This table gives the minimum optical phonon frequency and maximum zone-centre phonon frequency without LO shift of 10 crystals that contain sulfur as calculated with PET-OMat-S in UPET.

| crystal | min. optical phonon at Γ (cm⁻¹) | max. phonon at Γ, no LO shift (cm⁻¹) |
|---|---|---|
| Cd6Te3Se2S (C2/m) | -40 | 159 |
| Ge3SeS2 (Immm) | -126 | 193 |
| Ge7Te3Se3S (Cm) | -97 | 240 |
| HfAg2PbS4 (C2/m) | 34 | 294 |
| YCuS2 (P-4m2) | 57 | 307 |
| LuTaS2 (P-6m2) | -42 | 371 |
| GaFe4S8 (F-43m) | 126 | 389 |
| Al2CdS4 (spinel) | 84 | 408 |
| Al2Cu2SeS3 (C2) | 67 | 420 |
| MnSO4 (Cmcm) | 96 | 1163 |

Crystals with a higher minimum optical phonon frequency tend to have a higher maximum zone-centre phonon frequency without LO shift as well. Cd6Te3Se2S and Ge7Te3Se3S go against this tendency: Cd6Te3Se2S has the higher minimum optical phonon frequency (-40 cm⁻¹ against -97 cm⁻¹), yet its maximum zone-centre phonon frequency without LO shift is lower, 159 cm⁻¹ against 240 cm⁻¹. A mean minimum optical phonon frequency of -49 cm⁻¹ is found for the 4 crystals that contain selenium, compared with 59 cm⁻¹ for all others. In the minimum optical phonon frequency column, the top value is found for GaFe4S8 and the bottom value for Ge3SeS2, 126 cm⁻¹ and -126 cm⁻¹ respectively. A remark on reading the table: imaginary phonon frequencies are written as negative numbers. If one occurs, the structure cannot be stable in this form.